The table lists densities of states near the Fermi level for 15 crystals of space group Pm that contain silicon, calculated with LDA in GPAW. All structures had been relaxed with r2SCAN before these calculations. The mean atomic mass derives from the composition alone and was not part of the calculations.

| crystal | DOS within 0.2 eV of the Fermi level (states/eV per atom) | mean atomic mass (u) |
|---|---|---|
| CoPtIr2Si4 | 0.256 | 94 |
| HfNiIr2Si4 | 0.487 | 92 |
| NiAgPt2Si4 | 0.325 | 84 |
| NiPdPt2Si4 | 0.296 | 83 |
| Ni2Mo2SiGe3 | 0.628 | 69 |
| V2Co3PtSi2 | 0.666 | 66 |
| Zr2TiWSi4 | 0.548 | 66 |
| NiRu3Si3Ge | 0.399 | 65 |
| CoNi2PtSi4 | 0.279 | 60 |
| Ni3PtSi4 | 0.279 | 60 |
| Ni4SiGe3 | 0.283 | 60 |
| Si4Sn3C | 0.205 | 60 |
| HfTiV2Si4 | 0.671 | 55 |
| Co3NiSi3Ge | 0.397 | 49 |
| Ni3RuSi4 | 0.224 | 49 |

Si4Sn3C has the lowest density of states near the Fermi level in the table, at 0.205 states/eV per atom. The highest density of states near the Fermi level, 0.671 states/eV per atom, is found for HfTiV2Si4. No clear relation between mean atomic mass and density of states near the Fermi level is seen in this table. Although V2Co3PtSi2 and NiRu3Si3Ge are close in mean atomic mass, at 66 u and 65 u, they differ clearly in density of states near the Fermi level, at 0.666 states/eV per atom and 0.399 states/eV per atom.